### Calculated mean nearest-neighbour distance and effective hole mass in crystals that contain aluminium

This table covers 8 crystals that contain aluminium. For each crystal it gives mean nearest-neighbour distance and effective hole mass, as calculated with LDA in GPAW 26.7.0.

```
crystal	mean nearest-neighbour distance (Å)	hole mass (mₑ)
SrAlSiH (P3m1)	2.10	0.420
Al2HgTe4 (I-4)	2.64	0.230
BeAl2C2 (P-3m1)	2.01	0.528
Al2Ga4As3P3 (C2)	2.38	0.196
AlGaAsP (Pmm2)	2.38	0.212
Al4As3P (P-43m)	2.40	0.259
AlGa3Te2Se2 (P3m1)	2.49	0.161
Al3GaP4 (P-43m)	2.35	0.315
```

The effective hole mass ranges from 0.161 mₑ for AlGa3Te2Se2 to 0.528 mₑ for BeAl2C2. In most pairs of crystals, the one with the larger mean nearest-neighbour distance has the smaller effective hole mass. One exception is Al2HgTe4. Its mean nearest-neighbour distance of 2.64 Å exceeds the 2.38 Å of Al2Ga4As3P3. Its effective hole mass, 0.230 mₑ, is nevertheless larger than the 0.196 mₑ of Al2Ga4As3P3. Averaged over the 4 crystals that contain gallium, the effective hole mass is 0.221 mₑ. Averaged over the others, it is 0.359 mₑ.